The surface energy, ionisation energy and mean nearest-neighbour distance of 6 films that contain selenium were computed with Quantum ESPRESSO 7.5, using PBEsol, and are shown in the following table.

```
crystal            crystal structure   film  surface energy (J/m²)  ionisation energy (eV)  mean nearest-neighbour distance (Å)
Cd5Te4Se(100)                  I-4m2  4.5 Å                  0.242                    5.37                                2.696
Pb2SeS(110)                   P4/mmm  6.0 Å                  0.186                    4.39                                2.741
Cs2Se(001)                      Pnma  5.3 Å                  0.124                    2.32                                3.394
InCuSe2(110)                   I-42d  6.1 Å                  0.392                    5.16                                2.399
HgSe(110)                zinc blende  6.6 Å                  0.226                    5.25                                2.607
Cd2Hg3Te3Se2(100)               Imm2  9.0 Å                  0.205                    5.08                                2.676
```

On the whole, a higher ionisation energy goes together with a higher surface energy in this table. One exception is Cd5Te4Se(100). Its ionisation energy is higher than that of InCuSe2(110) (5.37 eV against 5.16 eV), and still its surface energy, at 0.242 J/m², is lower than that of InCuSe2(110), at 0.392 J/m². Although InCuSe2(110) and HgSe(110) agree closely in ionisation energy (5.16 eV, 5.25 eV), they differ clearly in surface energy (0.392 J/m², 0.226 J/m²).